Using VASP at the r2SCAN level, we have calculated the volume per atom and formation energy of 11 crystals that contain antimony, and the table below sets them side by side. The mean atomic mass in the table is not a result of the calculations but follows directly from the formula.

```
crystal	structure	mean atomic mass (u)	volume per atom (Å³)	formation energy (eV/atom)
GaIn4Sb5	I-4	113.78	33.84	-0.2388
ZnCdSn2Sb4	I-4	112.78	33.26	-0.0923
GaHgSbS	R3m	106.03	27.58	-0.2862
In2BSb3	Imm2	100.95	28.68	0.0941
Al2GaIn4B3Sb10	C2	91.65	27.66	0.0707
In2BSb2P	I-4m2	85.82	25.95	0.0967
AlGa2InSbAs3	R3m	78.47	25.72	-0.3509
AlIn2SbN2	P3m1	67.73	19.14	-0.2612
Ba2LaSbO6	R-3	63.13	16.13	-2.9314
Ba2NbSbO6	Amm2	58.53	15.10	-2.6821
AlB3Sb2N2	P3m1	41.37	13.42	0.2854
```

In most cases, a crystal with a higher mean atomic mass also has a larger volume per atom, though this should be read as a tendency rather than a strict rule. GaHgSbS is one case that doesn't fit. Its mean atomic mass of 106.03 u is higher than the 100.95 u of In2BSb3. Its volume per atom of 27.58 Å³ is smaller than the 28.68 Å³ of In2BSb3.

Averaging over the 4 crystals that contain gallium, we obtain a volume per atom of 28.70 Å³, whereas the rest of the table gives 21.67 Å³. Of the crystals in the table, GaIn4Sb5 has the largest volume per atom, 33.84 Å³, and AlB3Sb2N2 the smallest, 13.42 Å³.

Calculations of this kind do not tell us whether all of these crystals can actually be made, and some of them exist only on paper.